## Table of band gaps for crystals that contain oxygen

Here the calculated band gaps are shown for 11 crystals that contain oxygen. The values come from revTPSS calculations carried out in VASP. The calculations start from structures that were relaxed earlier with r2SCAN. No calculation is involved in the mean atomic mass, which is obtained from the formula.

```
crystal,structure,mean atomic mass (u),band gap (eV)
InBiO3,Pnma,74.36,2.6
Ba4Zr3TiO12,P4/mmm,53.14,1.9
TiVW2O8,Cm,49.54,0.0
Zr3HfO8,Cmmm,48.35,3.4
LaTiO3,P3m1,46.95,0.0
Al2TeO2,I4/mmm,42.71,0.0
KSrNbPO6,F-43m,34.66,0.0
K2TiMoO6,P4/mmm,31.80,0.0
MgTi2O5,Cmcm,25.00,2.9
CoHO2,Cmcm,22.98,0.3
KNO3,R3m,20.22,3.3
```

There is no clear connection here between the band gap and the mean atomic mass.